For 6 crystals of space group C2/m that contain copper I calculated the formation energy and band gap with LDA, using Quantum ESPRESSO, and collected the results below. Mean atomic mass comes from the formula alone, not from the calculations. Measured band gaps are usually larger than those calculated with LDA.

<table>
<tr><th>crystal</th><th>formation energy (eV/atom)</th><th>band gap (eV)</th><th>mean atomic mass (u)</th></tr>
<tr><td>Li2CuO2</td><td>-1.50</td><td>0.2</td><td>21.88</td></tr>
<tr><td>Al2GaCu3O6</td><td>-2.11</td><td>1.8</td><td>34.19</td></tr>
<tr><td>AlGa2Cu3O6</td><td>-1.85</td><td>1.5</td><td>37.76</td></tr>
<tr><td>GaCo2CuO4</td><td>-1.20</td><td>0.0</td><td>39.39</td></tr>
<tr><td>AlInCu2O4</td><td>-1.82</td><td>1.1</td><td>41.61</td></tr>
<tr><td>NiCu</td><td>0.02</td><td>0.0</td><td>61.12</td></tr>
</table>

Formation energy and band gap tend to move in opposite directions here. The crystals with a higher formation energy mostly show a smaller band gap.